Crystals with the wurtzite structure and their band gaps

We calculated band gaps for 16 crystals with the wurtzite structure with G0W0@PBE, using VASP, and put the results in the table below. The structures themselves were relaxed beforehand with r2SCAN. The mean atomic mass follows directly from the chemical formula, so no calculation was needed for it.

| crystal | mean atomic mass (u) | band gap (eV) |
|---|---|---|
| AlN | 20.49 | 5.868 |
| ZnS | 48.72 | 3.382 |
| AlP | 28.98 | 2.753 |
| LiF | 12.97 | 12.146 |
| GaAs | 72.32 | 1.272 |
| GaP | 50.35 | 2.125 |
| SiC | 20.05 | 3.140 |
| InP | 72.90 | 1.139 |
| CdSe | 95.69 | 1.217 |
| LiCl | 21.20 | 8.793 |
| BP | 20.89 | 1.684 |
| CdTe | 120.00 | 1.325 |
| AlAs | 50.95 | 2.371 |
| CdS | 72.23 | 1.962 |
| MgO | 20.15 | 5.768 |
| BN | 12.41 | 6.768 |

The range of band gap runs from 1.139 eV for InP up to 12.146 eV for LiF. Mean atomic mass and band gap mostly pull in opposite directions in this table. It doesn't hold for LiCl compared with SiC. Its mean atomic mass is higher (21.20 u against 20.05 u), yet its band gap, at 8.793 eV, is larger than that of SiC, at 3.140 eV. In the series AlN 5.868 eV, AlP 2.753 eV, AlAs 2.371 eV, one element moves down its group, and band gap decreases every time.